## Crystals that contain zinc: elastic constant C12, mean nearest-neighbour distance and Fermi velocity

This table contains 9 crystals that contain zinc. Their elastic constant C12, mean nearest-neighbour distance and Fermi velocity were computed with r2SCAN in the unnamed plane-wave code.

```
crystal             C12 (GPa)  mean nearest-neighbour distance (Å)  mean Fermi velocity (×10⁵ m/s)
ZnCd2Ag (Heusler)        79.5                                 2.87                            16.1
Zn2AgAu (Heusler)       119.4                                 2.72                            14.9
Zn2CuAu (Heusler)       136.2                                 2.64                            14.3
Zn3Au (Cu3Au type)       99.9                                 2.76                            13.0
ZnCu2Ag (Heusler)       130.5                                 2.60                            12.9
HfZn2Ge (P4/mmm)         84.7                                 2.78                             7.7
ZnPt3 (Cu3Au type)      202.6                                 2.75                             4.6
Ac2ZnPb (Heusler)        37.6                                 3.51                             4.1
Ac2ZnSn (Heusler)        39.6                                 3.48                             4.1
```

Values of elastic constant C12 extend from 37.6 GPa, calculated for Ac2ZnPb, up to 202.6 GPa, calculated for ZnPt3. As a rule, crystals whose elastic constant C12 is higher have a smaller mean nearest-neighbour distance. The tendency is not followed by ZnPt3 and ZnCu2Ag. Although the elastic constant C12 of ZnPt3 is higher (202.6 GPa against 130.5 GPa), its mean nearest-neighbour distance is larger than that of ZnCu2Ag (2.75 Å against 2.60 Å).